For each of 13 point defects in crystals that contain carbon, the distance to the site's neighbours and change in volume per atom given in the table were obtained from r2SCAN calculations carried out with the unnamed code.

| crystal | crystal structure | defect | mean distance to neighbours (Å) | change in volume (%) |
|---|---|---|---|---|
| Ti7C3N4 | R3m | 25% S | 2.5144 | 7.83 |
| Hf3TiC2N2 | P4mm | Se-doped, cell of 32 atoms | 2.5131 | 3.96 |
| SiC | P6_3mc | 25% As | 2.3299 | 18.25 |
| TaNbC2 | R-3m | Zr-doped, cell of 28 atoms | 2.2862 | 1.00 |
| Si7SnC8 | F-43m | 12.5% As | 2.2616 | 9.24 |
| In2CO | R3m | N-doped, cell of 28 atoms | 2.1900 | -0.38 |
| AgCSN | C2/c | Sb-doped, cell of 32 atoms | 2.1082 | 2.70 |
| Si4SnC5 | R3m | Sb-doped, cell of 70 atoms | 2.1063 | 1.27 |
| Ti2SnC | P6_3/mmc | V-doped, +1.6% biaxial strain in the (0001) plane, cell of 32 atoms | 2.0843 | -0.42 |
| HfSiC2 | P3m1 | N-doped, cell of 36 atoms | 2.0768 | -0.35 |
| MoSi3C4 | P3m1 | Sb-doped, cell of 32 atoms | 2.0646 | 2.61 |
| WMoSi2C4 | P3m1 | Ga-doped, cell of 32 atoms | 2.0165 | 1.04 |
| Ge3C | Cm | 11.1% Al | 1.9900 | -1.31 |

For most pairs of crystals in the table, the one with the larger distance to the site's neighbours also has the larger change in volume per atom. An exception is N-doped In2CO. Its distance to the site's neighbours (2.1900 Å) is larger than that of Sb-doped MoSi3C4 (2.0646 Å), yet its change in volume per atom, -0.38 %, is smaller than the 2.61 % of Sb-doped MoSi3C4. The mean distance to the site's neighbours is 2.3786 Å for the 3 entries that contain nitrogen and 2.1406 Å for all other entries. With a distance to the site's neighbours of 2.5144 Å, Ti7C3N4 with 25% S stands at the top of the set. Ge3C with 11.1% Al stands at the bottom, with 1.9900 Å.